## Computed ionisation energy, surface energy and electron affinity for a set of films that contain bismuth

We calculate the ionisation energy, surface energy and electron affinity of 7 films that contain bismuth with PBE, using GPAW 26.7.0 with local orbitals, and collect the results in the table below.

```
crystal          crystal structure   film  ionisation energy (eV)  surface energy (J/m²)  electron affinity (eV)
TlBi(110)              zinc blende  5.0 Å                    4.07                   0.19                     3.6
BiSb(010)                   P2_1/m  4.5 Å                    4.02                   0.27                     4.0
Ga2BiSb(11-20)                 R3m  4.5 Å                    4.42                   0.32                     3.6
AlGaBiSb(11-20)                R3m  4.5 Å                    4.55                   0.36                     3.5
BiSb3Te5Se(010)                 Cm  6.4 Å                    4.56                   0.43                     4.4
CaMg2Bi2(11-20)              P-3m1  9.6 Å                    4.12                   0.54                     3.5
Bi2SeO2(100)                I4/mmm  7.9 Å                    4.70                   0.64                     3.3
```

Bi2SeO2(100) has the highest ionisation energy in the table, 4.70 eV, and BiSb(010) has the lowest, 4.02 eV. In general, a higher ionisation energy goes with a higher surface energy in this table. AlGaBiSb(11-20) does not fit this tendency: its ionisation energy is higher than that of CaMg2Bi2(11-20) (4.55 eV against 4.12 eV), yet its surface energy is lower, 0.36 J/m² against 0.54 J/m².